## Calculated mean nearest-neighbour distance and Debye temperature for crystals of three elements

For 11 crystals of three elements I give here the mean nearest-neighbour distance and Debye temperature. The values come from my own calculations with r2SCAN, run in the unnamed plane-wave code.

| crystal | mean nearest-neighbour distance (Å) | elastic Debye temperature (K) |
|---|---|---|
| GaIn2As3 (P3m1) | 2.55 | 271.00 |
| Fe2Si3Ge (I4mm) | 2.34 | 672.02 |
| Ga2GeO5 (C2/c) | 1.82 | 537.64 |
| AlCuAg2 (P3m1) | 2.64 | 279.83 |
| Ga2InN3 (P-3m1) | 2.16 | 606.89 |
| TiMnF6 (R-3) | 1.90 | 351.08 |
| Zn3TeS2 (P3m1) | 2.38 | 299.74 |
| Al4Ni3Ru (P4/mmm) | 2.50 | 569.65 |
| Sc3In2N5 (I4/mmm) | 2.25 | 675.82 |
| TaNbBi2 (Imm2) | 2.87 | 217.89 |
| Mg3SeS2 (Imm2) | 2.47 | 328.09 |

Where one crystal has a larger mean nearest-neighbour distance than another, its Debye temperature is usually lower. Fe2Si3Ge has a larger mean nearest-neighbour distance than Ga2GeO5 (2.34 Å against 1.82 Å), yet its Debye temperature is higher: 672.02 K against 537.64 K. Compare Al4Ni3Ru and Mg3SeS2: similar mean nearest-neighbour distance, 2.50 Å and 2.47 Å, but distinctly different Debye temperature, 569.65 K and 328.09 K. The largest mean nearest-neighbour distance in the table belongs to TaNbBi2 (2.87 Å), the smallest to Ga2GeO5 (1.82 Å).